In what follows, 6 crystals with the fluorite structure are compared by their band gap, lattice parameter a and formation energy, all calculated with PBE+D3(BJ) in the unnamed code.

| crystal | band gap (eV) | a (Å) | formation energy (eV/atom) |
|---|---|---|---|
| CdCl2 | 1.6 | 6.511 | -1.0105 |
| HfSe2 | 0.0 | 6.495 | -0.9589 |
| CuCl2 | 0.0 | 6.093 | -0.1211 |
| TaS2 | 0.0 | 5.973 | -0.6462 |
| HfO2 | 3.8 | 5.072 | -3.4536 |
| TiO2 | 1.1 | 4.799 | -2.8128 |

At the top of the range in formation energy stands CuCl2 with -0.1211 eV/atom, while HfO2, with -3.4536 eV/atom, sits at the bottom. Broadly, the formation energy and the band gap move in opposite directions, with some exceptions. One exception is CdCl2: its formation energy is higher than that of TiO2 (-1.0105 eV/atom against -2.8128 eV/atom), yet its band gap, 1.6 eV, is larger than that of TiO2, 1.1 eV.